# Change in volume per atom, distance to the site's neighbours and substitution energy, silicon-doped crystals

Change in volume per atom, distance to the site's neighbours and substitution energy of 11 silicon-doped crystals, from PBEsol calculations in VASP.

```
crystal      crystal structure                      defect  change in volume (%)  mean distance to neighbours (Å)  substitution energy (eV)
C                      diamond  Si-doped, cell of 32 atoms                 5.023                            1.750                     3.785
Mg2TiGeO6                   R3  Si-doped, cell of 40 atoms                −1.634                            1.828                     1.048
ScRuBi2O6                   R3  Si-doped, cell of 30 atoms                −3.006                            1.856                    −2.128
Sc3InN4                 P4/mmm  Si-doped, cell of 32 atoms                −2.644                            2.057                    −1.226
Al4GaSb2As3                R3m  Si-doped, cell of 30 atoms                −2.002                            2.413                     0.723
ZrTiCN                     R3m  Si-doped, cell of 28 atoms                 3.906                            2.430                     3.160
TiAlNi2                Heusler  Si-doped, cell of 32 atoms                −0.629                            2.462                    −0.228
In2SbP                   P-4m2  Si-doped, cell of 32 atoms                −1.615                            2.560                     0.888
In6Sb5P                     Pm  Si-doped, cell of 24 atoms                −2.211                            2.606                     1.014
SrMg2N2                   P4mm  Si-doped, cell of 40 atoms                 3.388                            2.737                     2.273
YAl3                  P6_3/mmc  Si-doped, cell of 24 atoms                −0.947                            2.984                    −0.245
```

Mostly, a crystal with a higher substitution energy also has a larger change in volume per atom. Si-doped In6Sb5P and Si-doped YAl3 go against this. Si-doped In6Sb5P has the higher substitution energy (1.014 eV against −0.245 eV) but a smaller change in volume per atom (−2.211 % against −0.947 %). All defects are neutral. Energies assume exchange of atoms with the pure elements.